The table lists the band gap, effective electron mass and effective hole mass of 7 crystals that contain arsenic, as calculated with PBEsol+D3(BJ) in GPAW. Prior to these calculations, the structures were relaxed with r2SCAN. Unlike the other columns, the mean atomic mass follows directly from the formula.

| crystal | band gap (eV) | electron mass (mₑ) | mean atomic mass (u) | hole mass (mₑ) |
|---|---|---|---|---|
| AlInAs2 (Cm) | 0.55 | 0.051 | 73 | 0.126 |
| Al2SbAs (Pmn2_1) | 0.82 | 0.339 | 63 | 0.334 |
| Al5SbAs4 (Imm2) | 0.84 | 0.318 | 56 | 0.337 |
| Al2In6AsP7 (P3m1) | 0.88 | 0.080 | 65 | 0.201 |
| AlInAsP (Cm) | 1.03 | 0.095 | 62 | 0.220 |
| Al3SbAs2 (I-4m2) | 1.10 | 0.327 | 59 | 0.207 |
| Al2Ga6AsP7 (P3m1) | 1.21 | 0.287 | 48 | 0.314 |

The largest effective electron mass in the table is found for Al2SbAs (0.339 mₑ), the smallest for AlInAs2 (0.051 mₑ). A tendency can be seen for the effective electron mass to be larger in crystals whose effective hole mass is larger. An exception is found for Al2Ga6AsP7 and Al3SbAs2: the effective hole mass of Al2Ga6AsP7 is larger (0.314 mₑ against 0.207 mₑ), yet its effective electron mass is smaller (0.287 mₑ against 0.327 mₑ). Averaged over the 3 crystals that contain indium, the effective electron mass is 0.075 mₑ. For the remaining crystals, the average is 0.318 mₑ. Measured band gaps are usually larger than those calculated with PBEsol+D3(BJ). It should be kept in mind that some of these crystals exist only on paper. Calculations of this kind do not establish whether they can be made.